Using VASP at the PBE+D3(BJ) level, we calculated the elastic constant C44, elastic constant C33, density and elastic constant C13 of 11 crystals with the wurtzite structure. The values are listed below.

| crystal | C44 (GPa) | C33 (GPa) | density (g/cm³) | C13 (GPa) |
|---|---|---|---|---|
| GaN | 89.9 | 369.5 | 6.035 | 85 |
| InN | 45.9 | 212.8 | 6.789 | 82 |
| ZnO | 34.9 | 202.0 | 5.568 | 102 |
| BeTe | 34.4 | 145.6 | 5.208 | 23 |
| GaAs | 33.8 | 153.5 | 5.242 | 28 |
| AlAs | 31.3 | 150.9 | 3.715 | 36 |
| InP | 25.5 | 128.4 | 4.731 | 35 |
| AlSb | 22.6 | 112.9 | 4.235 | 27 |
| ZnSe | 21.9 | 122.6 | 5.283 | 37 |
| CdS | 13.5 | 92.0 | 4.766 | 44 |
| CdSe | 11.4 | 79.9 | 5.544 | 37 |

At the top of the range for density is InN, with 6.789 g/cm³. At the bottom is AlAs, with 3.715 g/cm³. The elastic constant C13 and the density broadly move together. A crystal with a higher elastic constant C13 will usually have a higher density, though not always. The trend does not hold everywhere. Compare AlAs and BeTe, with an elastic constant C13 of 36 GPa and 23 GPa respectively. Although AlAs has the higher elastic constant C13, its density of 3.715 g/cm³ is lower than the 5.208 g/cm³ found for BeTe.